For 8 point defects in crystals that contain oxygen, we calculated the maximum atomic spin moment and maximum gap near the Fermi level with PBEsol+U, using SIESTA. The results are collected in the table below. The calculations start from structures that had been relaxed with PBE.

```
crystal        crystal structure                                              defect  max. spin moment of an atom (μB)  max. gap near the Fermi level (eV)
AlInCu2O4                   C2/m                                            12.5% Pd                             0.412                               0.218
CuScO2                      R-3m                    H interstitial, cell of 29 atoms                             0.214                               0.949
ZnFe2O4                 I4_1/amd                          Co-doped, cell of 28 atoms                             4.214                               0.980
VCrO4                       Cmcm                                            16.7% Mo                             3.032                               1.272
NbFeO4                     I-4m2                          Mn-doped, cell of 48 atoms                             4.099                               1.339
NaSr2LaTi4O12              P-42m  Ti-on-Sr antisite (20-fold site), cell of 40 atoms                             0.663                               2.121
TiZn2O4                   P4_122                        Ti vacancy, cell of 27 atoms                             0.690                               2.257
MgSiO3                      C2/m                          Ag-doped, cell of 30 atoms                             0.384                               2.360
```

No systematic connection between the maximum gap near the Fermi level and the maximum atomic spin moment is apparent in these results. The maximum atomic spin moment ranges from 0.214 μB for the H interstitial in CuScO2 to 4.214 μB for Co-doped ZnFe2O4.